**Exercise: shear modulus and mean nearest-neighbour distance for a set of crystals that contain strontium**

For this exercise, the shear modulus and mean nearest-neighbour distance of 14 crystals that contain strontium were calculated with PET-MAD-S 1.6, using UPET, and collected in the table below. The column for mean atomic mass did not come from the calculations. It was worked out from the formula.

\begin{tabular}{lrrrr}
\hline
crystal & structure & shear modulus (GPa) & mean nearest-neighbour distance (Å) & mean atomic mass (u) \\
\hline
SrTaNO2 & I4/mcm & 122.18 & 2.146 & 62.91 \\
BaSrMgWO6 & F-43m & 87.68 & 2.121 & 52.91 \\
Sr4RuMoO8 & Cmmm & 75.00 & 2.110 & 48.25 \\
SrLaAuSi3 & Amm2 & 38.35 & 2.675 & 84.63 \\
Sr6BiSbN2 & Fm-3m & 37.38 & 2.815 & 88.45 \\
Sr3BiN & Pm-3m & 36.56 & 2.827 & 97.17 \\
Sr4H3F5 & P-43m & 33.57 & 2.506 & 37.37 \\
Ba3Sr2Al9 & R3m & 29.24 & 3.008 & 59.29 \\
BaSrZn2N2F2 & P4mm & 26.14 & 2.293 & 52.72 \\
Ba2SrSc2S6 & I4mm & 23.39 & 2.621 & 58.60 \\
BaSr2Sc2S6 & I4mm & 23.06 & 2.608 & 54.08 \\
SrCaMg4 & P6\_3mc & 17.77 & 3.349 & 37.49 \\
CsRbSr2Cl6 & Amm2 & 8.79 & 2.987 & 60.63 \\
BaSrMg2 & Cm & 8.76 & 3.417 & 68.39 \\
\hline
\end{tabular}

The highest shear modulus in the table belonged to SrTaNO2, at 122.18 GPa, while BaSrMg2 had the lowest shear modulus, at 8.76 GPa. When the crystals were compared by mean nearest-neighbour distance and by shear modulus, a larger mean nearest-neighbour distance was mostly matched by a lower shear modulus. Comparing SrLaAuSi3 with BaSrZn2N2F2 gave a counterexample. The mean nearest-neighbour distance of SrLaAuSi3, 2.675 Å, was larger than that of BaSrZn2N2F2, 2.293 Å, whereas its shear modulus, 38.35 GPa, was higher than the 26.14 GPa found for BaSrZn2N2F2. The comparison of Sr3BiN and BaSr2Sc2S6 gave a further exception. For Sr3BiN the mean nearest-neighbour distance came out larger, at 2.827 Å against 2.608 Å, and the shear modulus came out higher, at 36.56 GPa against 23.06 GPa.